This table holds mean nearest-neighbour distance and electron affinity of 12 sheets that contain titanium, each computed with PBE+D3(BJ) using GPAW 26.7.0.

\begin{tabular}{lrrr}
\hline
crystal & form & mean nearest-neighbour distance (Å) & electron affinity (eV) \\
\hline
ZrHfTiSe6 & single layer & 2.60 & 5.2 \\
TiSe2 & turned 180°, Se over Se & 2.54 & 5.6 \\
TiSn2Se2S4 & 2 layers & 2.52 & 5.8 \\
Hf3TiS8 & single layer & 2.50 & 5.6 \\
TiS2 & 3 layers & 2.41 & 6.2 \\
Zr2TiSe3S3 & 2 layers & 2.51 & 5.4 \\
ZrTiN2Cl2 & 2 layers & 2.23 & 5.5 \\
TiIrBr6 & single layer & 2.52 & 4.7 \\
TiS3 & single layer & 2.25 & 5.1 \\
TiSn4S10 & single layer & 2.53 & 5.8 \\
HfTiS4 & 2 layers & 2.45 & 5.7 \\
HfTiN2Cl2 & 2 layers & 2.21 & 5.2 \\
\hline
\end{tabular}

This table shows no consistent relation between the electron affinity and the mean nearest-neighbour distance. The mean nearest-neighbour distance spans 2.21 Å (HfTiN2Cl2) to 2.60 Å (ZrHfTiSe6).